The lattice parameter a, density of states near the Fermi level and formation energy of crystals of space group Immm that contain molybdenum

This table covers 8 crystals of space group Immm that contain molybdenum. Their lattice parameter a, density of states near the Fermi level and formation energy were obtained from calculations with PBE in GPAW. The mean atomic mass is not a calculated result but follows directly from the chemical formula.

| crystal | a (Å) | DOS within 0.2 eV of the Fermi level (states/eV per atom) | mean atomic mass (u) | formation energy (eV/atom) |
|---|---|---|---|---|
| Nb2MoSi6 | 3.259 | 0.3 | 50.0 | -0.47 |
| ZrMo4N5 | 2.997 | 0.5 | 54.5 | -0.45 |
| Ta2MoSi6 | 3.262 | 0.3 | 69.6 | -0.42 |
| Co2MoB4 | 3.024 | 0.3 | 36.7 | -0.41 |
| W2MoSi6 | 3.228 | 0.1 | 70.2 | -0.38 |
| Ru2MoSi6 | 3.277 | 0.3 | 51.8 | -0.34 |
| Ga4Mo | 3.948 | 0.3 | 75.0 | 0.10 |
| NbMo3SiC3 | 4.590 | 0.7 | 55.6 | 0.28 |

Of all entries, the highest formation energy belongs to NbMo3SiC3 (0.28 eV/atom) and the lowest formation energy to Nb2MoSi6 (-0.47 eV/atom). The lattice parameter a and the formation energy tend to rise together in this table. Nb2MoSi6 has a larger lattice parameter a than Co2MoB4 (3.259 Å against 3.024 Å), yet its formation energy is lower, at -0.47 eV/atom against -0.41 eV/atom.